Listed below are the maximum zone-centre phonon frequency without LO shift, minimum optical phonon frequency and band gap of 15 crystals that contain gallium, as calculated with PBEsol in VASP.

| crystal | structure | max. phonon at Γ, no LO shift (cm⁻¹) | min. optical phonon at Γ (cm⁻¹) | band gap (eV) |
|---|---|---|---|---|
| LuGaO3 | Cm | 785.35 | 86.4 | 2.65 |
| Al5GaAs6 | Pmm2 | 377.64 | 61.0 | 1.32 |
| GaIn4SbAs4 | R3m | 245.12 | 29.1 | 0.00 |
| Ga2BSbAs2 | I-4m2 | 550.39 | 52.9 | 0.00 |
| Sc3GaN4 | I4/mmm | 556.82 | 92.6 | 0.44 |
| GaIn3P4 | I-43m | 301.76 | 35.1 | 0.00 |
| Al2GaInP4 | I-42m | 422.48 | 95.2 | 1.53 |
| Al2GaIn2Sb5 | R3m | 315.96 | 26.1 | 0.00 |
| AlGaIn2O4 | P-3m1 | 697.37 | 43.7 | 0.00 |
| MgScGaO4 | Imma | 651.88 | 120.6 | 3.34 |
| AlGa2InSb4 | Pmm2 | 320.72 | 35.9 | 0.15 |
| Ti2GaCuO6 | R3 | 687.22 | 76.7 | 1.00 |
| GaInSb2 | Cm | 145.55 | 42.0 | 0.00 |
| GaIn5As2N4 | P31m | 574.59 | 55.4 | 0.00 |
| Ba2TaGaO6 | Fm-3m | 789.07 | 126.1 | 3.94 |

A broad positive relation between band gap and minimum optical phonon frequency is seen: the crystals with a larger band gap mostly show a higher minimum optical phonon frequency. One deviation is seen for AlGa2InSb4 compared with GaIn5As2N4: the band gap is larger for AlGa2InSb4 (0.15 eV) than for GaIn5As2N4 (0.00 eV), whereas the minimum optical phonon frequency of AlGa2InSb4 (35.9 cm⁻¹) is lower than that of GaIn5As2N4 (55.4 cm⁻¹). For the remaining crystals the mean band gap is 0.34 eV, whereas for the 5 crystals that contain oxygen it is 2.19 eV.